Calculations with PBEsol, carried out in GPAW, yielded the density, band gap, formation energy and mean nearest-neighbour distance of the 11 crystals of space group P4_2/mnm shown in the table.

```
crystal  density (g/cm³)  band gap (eV)  formation energy (eV/atom)  mean nearest-neighbour distance (Å)
Ta2CdO6             8.50          2.728                       -2.50                               2.0126
VO2                 4.72          0.000                       -2.37                               1.9130
Ga3Ru               7.41          0.310                       -0.40                               2.4412
In3Co               8.38          0.000                       -0.08                               2.5805
Ga3Re               8.96          0.000                       -0.08                               2.4953
ZnS                 4.00          2.237                       -0.78                               2.2950
Zn2C                6.49          0.000                        0.63                               2.0061
Au2C               14.78          0.000                        1.40                               2.1294
HfO2                9.29          3.831                       -3.50                               2.0872
AsO2                5.40          0.000                       -0.93                               1.9887
MgS                 1.99          3.281                       -1.40                               2.4273
```

With 1.40 eV/atom, the formation energy of Au2C is the highest in the table. That of HfO2, -3.50 eV/atom, is the lowest. In most cases, the formation energy is lower where the band gap is larger. An exception is formed by Ga3Ru and VO2: Ga3Ru has the larger band gap (0.310 eV against 0.000 eV), yet its formation energy is higher (-0.40 eV/atom against -2.37 eV/atom). The mean formation energy is -2.33 eV/atom among the 4 crystals that contain oxygen and -0.10 eV/atom among the others.